Crystals that contain zinc: linear thermal expansion coefficient at 300 K, transverse speed of sound, density and Grüneisen parameter

We look at 11 crystals that contain zinc. Their linear thermal expansion coefficient at 300 K, transverse speed of sound, density and Grüneisen parameter were calculated with PBEsol. The code was VASP.

| crystal | structure | linear thermal expansion at 300 K (×10⁻⁶/K) | transverse speed of sound (km/s) | density (g/cm³) | Grüneisen parameter at 300 K |
|---|---|---|---|---|---|
| ZnS | P6_3mc | 6 | 2.861 | 4.20 | 0.8 |
| Zn3CdS4 | P-43m | 6 | 2.512 | 4.41 | 0.7 |
| Zn2CdS3 | P3m1 | 5 | 2.432 | 4.47 | 0.6 |
| ZnCd3Se4 | P-43m | 5 | 1.797 | 5.59 | 0.6 |
| HfZnCu2 | Heusler | 12 | 2.081 | 10.93 | 1.9 |
| ZnCd2HgSe4 | P-4m2 | 4 | 1.667 | 6.23 | 0.5 |
| ZnNiAu2 | P4/mmm | 14 | 1.864 | 14.96 | 2.6 |
| MgZn3Se4 | Cm | 6 | 2.192 | 4.77 | 0.6 |
| Zn4SeS3 | P-43m | 7 | 2.709 | 4.53 | 0.8 |
| Zn3CdO4 | Cm | 3 | 2.245 | 6.01 | 0.4 |
| ZnCdTe2 | P-4m2 | 7 | 1.764 | 5.80 | 0.7 |

As a rule, a higher density comes with a lower transverse speed of sound. The rule is not strict. Compare HfZnCu2 with ZnCdTe2. HfZnCu2 has the higher density: 10.93 g/cm³ against 5.80 g/cm³. Its transverse speed of sound is higher, though: 2.081 km/s against 1.764 km/s. ZnS has the highest transverse speed of sound, at 2.861 km/s. ZnCd2HgSe4 has the lowest, at 1.667 km/s.